Entries: 8 crystals that contain arsenic. Columns: volume per atom and effective electron mass, as calculated with LDA in ABINIT.

| crystal | structure | volume per atom (Å³) | electron mass (mₑ) |
|---|---|---|---|
| BAsO4 | I-4 | 11.061 | 0.66 |
| Al2BAsP2 | I-4m2 | 17.513 | 0.31 |
| B3Sb2As | P3m1 | 16.049 | 0.31 |
| NaLi2As | Heusler | 15.370 | 0.29 |
| NbFeAs | half-Heusler | 14.576 | 0.28 |
| Al4SbAs3 | I-42m | 23.667 | 0.20 |
| Al2SbAs | P-4m2 | 25.208 | 0.14 |
| AlIn2AsP2 | I-4m2 | 23.758 | 0.08 |

- The effective electron mass spans 0.08 mₑ (AlIn2AsP2) to 0.66 mₑ (BAsO4).
- The effective electron mass tends to fall as the volume per atom rises, with some exceptions.
- Al2BAsP2 and NbFeAs run against this: Al2BAsP2 has the larger volume per atom (17.513 Å³ against 14.576 Å³), yet its effective electron mass is larger, 0.31 mₑ against 0.28 mₑ.
- Averaged over the 3 crystals that contain boron, the effective electron mass is 0.43 mₑ, against 0.20 mₑ for the remaining ones.